### Crystals of three elements compared by band gap, volume per atom and density

Using the unnamed code with PBE, we obtained the band gap, volume per atom and density of 11 crystals of three elements, listed in the table below.

```
crystal           structure  band gap (eV)  volume per atom (Å³)  density (g/cm³)
TlCuI3     cubic perovskite            0.0                  34.1              6.3
MgZn5O6              P4/mmm            1.0                  10.1              6.1
Ga3In2As3              P3m1            0.0                  26.0              5.3
Ba2TeSe                R-3m            1.7                  40.2              5.0
ZrSi2O6              I4/mmm            0.3                   9.2              4.9
Al3InSb4               Pmm2            0.7                  31.6              4.5
Al3GaSb4               P3m1            0.4                  30.1              4.4
SiSeF2               P6/mmm            0.0                  17.6              3.4
Y3Zr2F               P6/mmm            0.0                  41.5              3.1
Sc2AlP3               P-4m2            0.0                  21.8              2.7
Sc2H3F3               P-4m2            3.3                  15.9              2.0
```

Sorting the crystals by volume per atom gives no recognizable pattern in the band gap.